### Point defects in crystals that contain aluminium: change in volume per atom and distance to the site's neighbours

The table lists the change in volume per atom and distance to the site's neighbours of 7 point defects in crystals that contain aluminium, calculated with PET-OMAD-S in UPET 0.3.1.

<table>
<tr><th>crystal</th><th>crystal structure</th><th>defect</th><th>change in volume (%)</th><th>mean distance to neighbours (Å)</th></tr>
<tr><td>AlAs</td><td>Cmc2_1</td><td>Hg-doped, −1% biaxial strain in the (10-10) plane, cell of 32 atoms</td><td>0.798</td><td>2.59</td></tr>
<tr><td>Al2CuIr</td><td>Pmmm</td><td>12.5% Si, −3% biaxial strain in the (100) plane</td><td>0.129</td><td>2.72</td></tr>
<tr><td>TiTaAl6</td><td>P4/mmm</td><td>W-doped, cell of 32 atoms</td><td>−0.868</td><td>2.80</td></tr>
<tr><td>Li3Al2</td><td>R-3m</td><td>12.5% Zn</td><td>−1.219</td><td>2.89</td></tr>
<tr><td>Al4Ni3Pt</td><td>R3</td><td>12.5% Ga</td><td>0.138</td><td>2.69</td></tr>
<tr><td>AlTlAsP</td><td>Pmm2</td><td>Si-doped, cell of 32 atoms</td><td>0.507</td><td>2.50</td></tr>
<tr><td>BaAl4</td><td>I4/mmm</td><td>3.12% Si</td><td>−0.351</td><td>2.63</td></tr>
</table>

Li3Al2 with 12.5% Zn has the largest distance to the site's neighbours, at 2.89 Å. Si-doped AlTlAsP has the smallest, at 2.50 Å. The distance to the site's neighbours and the change in volume per atom tend to move in opposite directions: where the distance to the site's neighbours is larger, the change in volume per atom is usually smaller. Hg-doped AlAs and Si-doped AlTlAsP break the pattern. Hg-doped AlAs has the larger distance to the site's neighbours, 2.59 Å to 2.50 Å, but its change in volume per atom is larger, 0.798 % to 0.507 %.